I ran r2SCAN calculations in VASP 6.6.1 for 10 crystals of space group R-3m that contain arsenic, and the table gives their density of states near the Fermi level, Fermi velocity and density. Mean atomic masses are taken from the formulas and are not calculated results.

| crystal | DOS within 0.2 eV of the Fermi level (states/eV per atom) | mean atomic mass (u) | mean Fermi velocity (×10⁵ m/s) | density (g/cm³) |
|---|---|---|---|---|
| TaNbAs2 | 0.84 | 105.9 | 5.15 | 9.71 |
| CdSnAs2 | 0.53 | 95.2 | 7.30 | 6.93 |
| GaInAs2 | 0.53 | 83.6 | 7.71 | 6.64 |
| MgGeAs2 | 0.51 | 61.7 | 6.19 | 5.15 |
| In2AsP | 0.50 | 83.9 | 6.83 | 6.37 |
| GaAlAs2 | 0.48 | 61.6 | 7.21 | 5.48 |
| HgAsSe2 | 0.45 | 108.4 | 7.52 | 7.76 |
| GaBAs2 | 0.37 | 57.6 | 10.24 | 6.14 |
| NaTaAs2 | 0.29 | 88.4 | 5.67 | 6.98 |
| Zn2AsBr | 0.17 | 71.4 | 7.00 | 5.78 |

The mean atomic mass and the density tend to move together in this set: crystals with a higher mean atomic mass usually have a higher density. Against this trend, MgGeAs2 has a density of 5.15 g/cm³, which is lower than the 6.14 g/cm³ of GaBAs2, although its mean atomic mass of 61.7 u is higher than the 57.6 u of GaBAs2. I find MgGeAs2 to be less dense than GaBAs2 although its atoms are heavier on average. The larger volume per atom accounts for this: 19.896 Å³ for MgGeAs2 and 15.568 Å³ for GaBAs2. At the top of the density range is TaNbAs2 with 9.71 g/cm³, and at the bottom is MgGeAs2 with 5.15 g/cm³.